### Crystals of the CsCl type: maximum zone-centre phonon frequency without LO shift, bulk modulus and lattice parameter a

Here are 12 crystals of the CsCl type with their maximum zone-centre phonon frequency without LO shift, bulk modulus and lattice parameter a. Every value comes from an r2SCAN calculation in GPAW 26.7.0.

```
crystal  max. phonon at Γ, no LO shift (cm⁻¹)  bulk modulus (GPa)  a (Å)
AlCo                                    350.6              201.32  2.829
AlNi                                    310.9              178.83  2.866
AlRh                                    286.4              211.13  2.990
LiHg                                    261.4               35.94  3.315
ZrZn                                    176.9              114.65  3.322
HfZn                                    167.6              125.77  3.283
YIr                                     147.2              139.33  3.415
ZnAu                                    136.6              135.90  3.159
YCd                                     128.0               62.25  3.732
LaZn                                    117.0               49.33  3.753
BaHg                                     70.5               26.54  4.182
VRu                                      55.5              265.12  3.008
```

The lattice parameter a spans from AlCo, at 2.829 Å, to BaHg, at 4.182 Å. On the whole, the crystals with a larger lattice parameter a are the ones with a lower bulk modulus. Compare YIr and LiHg. The lattice parameter a of YIr is larger (3.415 Å against 3.315 Å), but its bulk modulus is higher (139.33 GPa against 35.94 GPa).